The table lists the density of states near the Fermi level, maximum atomic spin moment and surface energy of 11 films that contain boron, calculated with PBE in VASP.

| crystal | crystal structure | film | DOS within 0.2 eV of the Fermi level (states/eV per atom) | max. spin moment of an atom (μB) | surface energy (J/m²) |
|---|---|---|---|---|---|
| Co3NiB2(110) | Fmm2 | 7.2 Å | 1.09 | 1.6 | 2.42 |
| FeB(010) | Pnma | 5.9 Å | 0.95 | 1.7 | 3.10 |
| FeCoB(010) | Pbcm | 10.1 Å | 0.95 | 2.6 | 3.13 |
| FeCoNi2B2(110) | Fmm2 | 3.6 Å | 0.83 | 2.6 | 2.31 |
| FeCo3B2(110) | Fmm2 | 3.6 Å | 0.80 | 2.7 | 2.47 |
| FeNiB2(010) | Amm2 | 4.4 Å | 0.76 | 2.1 | 2.93 |
| FeCoB2(100) | Pmn2_1 | 7.5 Å | 0.61 | 2.1 | 2.99 |
| MgFeB4(11-20) | P6/mmm | 4.5 Å | 0.39 | 0.5 | 2.09 |
| MnB2(11-20) | P6/mmm | 6.0 Å | 0.36 | 2.4 | 2.36 |
| Mg2MnB6(001) | C2/m | 12.4 Å | 0.29 | 2.6 | 1.75 |
| MnFeB8(110) | P2/m | 5.0 Å | 0.21 | 0.6 | 1.75 |

A higher density of states near the Fermi level was, as a rule, accompanied by a higher surface energy. The comparison of Co3NiB2(110) with FeCoB2(100) ran counter to this: a density of states near the Fermi level of 1.09 states/eV per atom against 0.61 states/eV per atom came with a surface energy of 2.42 J/m² against 2.99 J/m², so the surface energy of Co3NiB2(110) was lower. The trend was likewise not followed by FeCoNi2B2(110) relative to FeNiB2(010). The density of states near the Fermi level was 0.83 states/eV per atom for FeCoNi2B2(110) and 0.76 states/eV per atom for FeNiB2(010), while the surface energy was 2.31 J/m² for FeCoNi2B2(110) and 2.93 J/m² for FeNiB2(010), so a higher density of states near the Fermi level was paired with a surface energy that was lower. A mean surface energy of 1.95 J/m² was found for the 3 crystals that contain manganese, and one of 2.68 J/m² for the rest.